Calculations with SevenNet-0 in SevenNet 0.13.0 provided the lattice parameter a, longitudinal speed of sound and Young's modulus of the 12 crystals of space group C222 collected in the following table.

\begin{tabular}{lrrr}
\hline
crystal & a (Å) & longitudinal speed of sound (km/s) & Young's modulus (GPa) \\
\hline
AuPdSn8 & 6.5669 & 2.71 & 22.32 \\
AlIn3Au2Sb6 & 6.4790 & 3.03 & 22.76 \\
In6P5N & 5.8133 & 4.26 & 60.80 \\
In6AsP5 & 5.9840 & 4.42 & 71.02 \\
AlGa2As3 & 5.7443 & 4.67 & 74.67 \\
Ta2NbVO8 & 5.6376 & 5.12 & 82.18 \\
HfTa2Si6 & 4.8708 & 5.25 & 162.98 \\
W2MoSi6 & 4.6381 & 5.53 & 115.84 \\
WMo2Si6 & 4.6274 & 5.82 & 108.97 \\
TaNbV2O8 & 5.5572 & 6.17 & 113.22 \\
ZrHfGe2O8 & 5.5156 & 6.33 & 138.81 \\
Zr2HfSiO8 & 5.5133 & 6.78 & 134.70 \\
\hline
\end{tabular}

The longitudinal speed of sound ranges from 2.71 km/s for AuPdSn8 to 6.78 km/s for Zr2HfSiO8. Crystals with a higher Young's modulus generally have a higher longitudinal speed of sound as well, although the relation is not strict. One deviation concerns HfTa2Si6 and TaNbV2O8. The Young's modulus is higher for HfTa2Si6, at 162.98 GPa against 113.22 GPa, but the longitudinal speed of sound of HfTa2Si6, 5.25 km/s, is lower than that of TaNbV2O8, 6.17 km/s. A comparison of averages gives a mean longitudinal speed of sound of 6.10 km/s for the 4 crystals that contain oxygen, against 4.46 km/s for all other entries.